**A comparison of maximum atomic spin moment and gap between filled and empty levels in point defects in crystals that contain lithium**

Using VASP 6.6.1 with r2SCAN0, the maximum atomic spin moment and gap between filled and empty levels were calculated for 6 point defects in crystals that contain lithium, and the results are collected in the table below. The crystal structures used here had been relaxed beforehand with a different method, PBEsol.

```
crystal	crystal structure	defect	max. spin moment of an atom (μB)	gap between filled and empty levels (eV)
Li2BrCl	P3m1	Li vacancy (next to 1 Br and 3 Cl), cell of 35 atoms	0.23	1.131
LiO	P-62m	Li interstitial, cell of 37 atoms	0.19	0.000
LiAlS2	P3m1	Sn-doped, cell of 36 atoms	0.24	1.700
Cs2LiInCl4	P4mm	Se-doped, cell of 32 atoms	0.52	2.640
LiAlO2	P3m1	Pb-doped, cell of 36 atoms	0.22	0.000
Li2NbBiO6	R-3	Hf-doped, cell of 40 atoms	0.08	0.000
```

On the whole, the maximum atomic spin moment tends to be larger where the gap between filled and empty levels is larger.